The table covers 10 films that contain carbon. For each one it lists the density of states near the Fermi level, mean nearest-neighbour distance, work function and surface energy, as calculated in GPAW with PBEsol.

| crystal | crystal structure | film | DOS within 0.2 eV of the Fermi level (states/eV per atom) | mean nearest-neighbour distance (Å) | work function (eV) | surface energy (J/m²) |
|---|---|---|---|---|---|---|
| ZrHfC2(11-20) | R-3m | 9.8 Å | 0.34 | 2.22 | 3.44 | 3.7 |
| ZrTiMo2C4(010) | C2/m | 4.6 Å | 0.43 | 2.07 | 4.04 | 3.2 |
| Ta2AlC(11-20) | R-3m | 4.6 Å | 0.63 | 2.26 | 3.83 | 2.8 |
| Nb2CN(10-10) | P-3m1 | 10.4 Å | 0.39 | 2.15 | 3.59 | 2.7 |
| ZrTa2C3(001) | I4/mmm | 6.8 Å | 0.25 | 2.19 | 3.64 | 1.9 |
| Ta4WC5(010) | Immm | 6.6 Å | 0.46 | 2.13 | 3.64 | 1.8 |
| Si3GeSnC3(11-20) | P3m1 | 6.7 Å | 0.27 | 1.94 | 4.55 | 1.2 |
| MoCS(010) | Cmc2_1 | 15.1 Å | 0.49 | 1.87 | 4.89 | 1.1 |
| LaC2(001) | I4/mmm | 13.1 Å | 0.33 | 1.71 | 4.14 | 0.9 |
| AlInTeC(11-20) | R3m | 5.3 Å | 0.61 | 2.22 | 4.32 | 0.6 |

In most cases, going to a crystal with a larger work function brings a lower surface energy. A counterexample is ZrTiMo2C4(010), which has a larger work function than ZrTa2C3(001) (4.04 eV against 3.64 eV) and still a surface energy that is higher (3.2 J/m² against 1.9 J/m²). Averaged over the 3 crystals that contain zirconium, the surface energy is 2.9 J/m², compared with 1.6 J/m² for the remaining ones.